We calculate the defect formation energy, maximum shift of a host atom and outward shift of the neighbours of 13 point defects in crystals that contain silicon with PBE in CP2K and collect the values in the table below.

```
crystal     crystal structure                                                                          defect  defect formation energy (eV)  max. shift of a host atom (Å)  mean outward shift of neighbours (Å)
Si5Ge2SnC4                 Cm                                Si-on-C antisite (site 2 of 4), cell of 24 atoms                           0.9                           0.98                                 0.281
Ti2Si3C5                  R3m                                      Ti vacancy (site 1 of 2), cell of 39 atoms                           7.0                           0.19                                 0.104
SiGeSn2O8                Immm                             O vacancy (next to 1 Si and 2 Sn), cell of 23 atoms                           3.3                           0.19                                -0.063
Si5Ge4Sn                 Imm2                                             Si-on-Sn antisite, cell of 50 atoms                          -0.4                           0.19                                -0.186
Si2Ge3Sn                   Cm               Sn-on-Si antisite (next to 2 Ge, 1 Si and 1 Sn), cell of 36 atoms                           0.2                           0.17                                 0.168
Si2GeSn                 P-4m2    Sn-on-Si antisite, +2.4% biaxial strain in the (001) plane, cell of 32 atoms                           0.1                           0.17                                 0.167
CoNiSi4                  Pmmn                                                    Ni vacancy, cell of 23 atoms                           2.4                           0.15                                -0.110
ZrPtSi                   Pnma                                                    Si vacancy, cell of 23 atoms                           3.0                           0.14                                -0.060
Si2GeSn3                 P3m1                     Ge-on-Sn antisite (next to 3 Si and 1 Sn), cell of 24 atoms                           0.1                           0.14                                -0.115
Si                    diamond                                                    Si vacancy, cell of 31 atoms                           3.8                           0.11                                -0.114
ZrSiS                  P4/nmm                                              S-on-Si antisite, cell of 24 atoms                           0.5                           0.08                                 0.025
CoAuSi4                  C2/m  Si-on-Au antisite, −0.8% biaxial strain in the (10-10) plane, cell of 24 atoms                           0.5                           0.07                                -0.038
Si4Ge7Sn                 P3m1                               Si-on-Ge antisite (site 4 of 7), cell of 48 atoms                           0.0                           0.06                                -0.043
```

The outward shift of the neighbours and the maximum shift of a host atom show no clear relation in this table. The Si-on-Ge antisite in Si4Ge7Sn shows the smallest maximum shift of a host atom, 0.06 Å, and the Si-on-C antisite in Si5Ge2SnC4 the largest, 0.98 Å.

We treat the defects as neutral and take the pure elements as the source and sink of exchanged atoms.